Ionisation energy, band gap and electron affinity for films with (100) faces

The table below gives the ionisation energy, band gap and electron affinity of 16 films with (100) faces, which I calculated with r2SCAN in the unnamed code. All structures used here had first been relaxed with PBE.

| crystal | crystal structure | film | ionisation energy (eV) | band gap (eV) | electron affinity (eV) |
|---|---|---|---|---|---|
| Sr2ZrHfO6(100) | I4/m | 11.6 Å | 6.18 | 4.4 | 1.811 |
| Sr4As2O(100) | I4/mmm | 9.7 Å | 2.64 | 0.7 | 1.901 |
| Al2O3(100) | Pbcn | 3.5 Å | 6.41 | 3.6 | 2.767 |
| HfWO4(100) | Pmn2_1 | 6.1 Å | 3.66 | 0.4 | 3.308 |
| ZnCd4Te5(100) | Imm2 | 9.2 Å | 5.57 | 1.9 | 3.720 |
| In5AsP4(100) | Imm2 | 8.5 Å | 5.40 | 1.4 | 3.957 |
| CuAsS(100) | Pnma | 5.7 Å | 4.58 | 0.3 | 4.248 |
| Pb6Te2SeS3(100) | C2/m | 6.6 Å | 4.57 | 0.2 | 4.330 |
| Si2GeC(100) | Pmn2_1 | 8.4 Å | 5.09 | 0.5 | 4.603 |
| ZnSnN2(100) | Pca2_1 | 5.9 Å | 5.25 | 0.6 | 4.649 |
| TiVO4(100) | I-4m2 | 3.8 Å | 5.03 | 0.3 | 4.716 |
| MgZn3Cd2O6(100) | C2 | 15.2 Å | 5.90 | 1.2 | 4.730 |
| PdSeS(100) | Pca2_1 | 5.8 Å | 5.61 | 0.9 | 4.734 |
| VO2(100) | C2/m | 5.7 Å | 5.59 | 0.4 | 5.194 |
| TiWO5(100) | Pmn2_1 | 5.7 Å | 7.42 | 2.2 | 5.222 |
| SnO2(100) | P4_2/nmc | 10.8 Å | 6.97 | 0.8 | 6.210 |

Crystals with a larger band gap mostly have a higher ionisation energy as well. Sr4As2O(100) goes against this. Its band gap is larger than that of TiVO4(100) (0.7 eV against 0.3 eV), yet its ionisation energy is lower (2.64 eV against 5.03 eV).

There is a further exception in my results. For ZnCd4Te5(100) I obtain a band gap of 1.9 eV and an ionisation energy of 5.57 eV, whereas for SnO2(100) the values are 0.8 eV and 6.97 eV. So ZnCd4Te5(100) has the larger band gap, yet its ionisation energy is lower than that of SnO2(100). Among the 3 entries that contain arsenic, the ionisation energy averages 4.21 eV. The remaining crystals average 5.63 eV.